## Surface energy and mean nearest-neighbour distance for a set of films that contain tellurium

Given below are surface energy and mean nearest-neighbour distance of 7 films that contain tellurium, as calculated with PET-OMAD-S using UPET.

```
crystal,crystal structure,film,surface energy (J/m²),mean nearest-neighbour distance (Å)
InCuTeS(11-20),R3m,8.4 Å,0.276,2.40
Zn3Cd3TeSe3S2(10-10),P31m,18.9 Å,0.312,2.42
Ge3TeSeS(010),Cm,7.9 Å,0.293,2.55
BiSb3Te4S2(010),Cm,4.2 Å,0.223,2.63
Cd2Hg2Te3Se(11-20),R3m,11.6 Å,0.200,2.71
Pb2TeS(010),C2/m,4.4 Å,0.229,2.78
NaBiTe2(11-20),R3m,5.2 Å,0.185,2.89
```

A larger mean nearest-neighbour distance mostly goes with a lower surface energy here. Compare Zn3Cd3TeSe3S2(10-10) (mean nearest-neighbour distance 2.42 Å, surface energy 0.312 J/m²) with InCuTeS(11-20) (mean nearest-neighbour distance 2.40 Å, surface energy 0.276 J/m²). Zn3Cd3TeSe3S2(10-10) has the larger mean nearest-neighbour distance, yet the higher surface energy. The surface energy ranges from 0.185 J/m² for NaBiTe2(11-20) to 0.312 J/m² for Zn3Cd3TeSe3S2(10-10).